## Crystals of space group R-3m: transverse speed of sound, elastic constant C13, elastic constant C33 and elastic constant C44

Below are 10 crystals of space group R-3m with their transverse speed of sound, elastic constant C13, elastic constant C33 and elastic constant C44. All values were calculated with r2SCAN using the unnamed code.

```
crystal,transverse speed of sound (km/s),C13 (GPa),C33 (GPa),C44 (GPa)
AlIn3N4,3.9,96.54,427.2,111.3
ZrTaGe2,2.7,111.60,188.9,106.6
MgSn2P2,2.6,29.44,75.0,36.1
CsCd4P3,2.1,22.05,66.9,20.4
Ti2Co3Ir3,3.3,138.23,533.7,127.8
MgSn2Sb2,2.1,27.12,62.1,24.1
MgSn2As2,2.3,28.26,71.3,31.8
Y3AlN4,4.1,90.08,377.7,111.4
MgSn2Bi2,1.7,28.29,54.5,23.5
MgSn3C4N8,2.5,59.45,191.0,19.1
```

Where the transverse speed of sound is higher, the elastic constant C33 is mostly higher too. For Y3AlN4 and Ti2Co3Ir3 the order is different: Y3AlN4 has the higher transverse speed of sound (4.1 km/s versus 3.3 km/s), while its elastic constant C33 (377.7 GPa) is lower than that of Ti2Co3Ir3 (533.7 GPa). Along the series MgSn2P2 2.6 km/s, MgSn2As2 2.3 km/s, MgSn2Sb2 2.1 km/s, MgSn2Bi2 1.7 km/s, where one element moves down its group, the transverse speed of sound falls at every step. Of all the entries, Y3AlN4 has the highest transverse speed of sound, at 4.1 km/s. The lowest transverse speed of sound, 1.7 km/s, is found for MgSn2Bi2.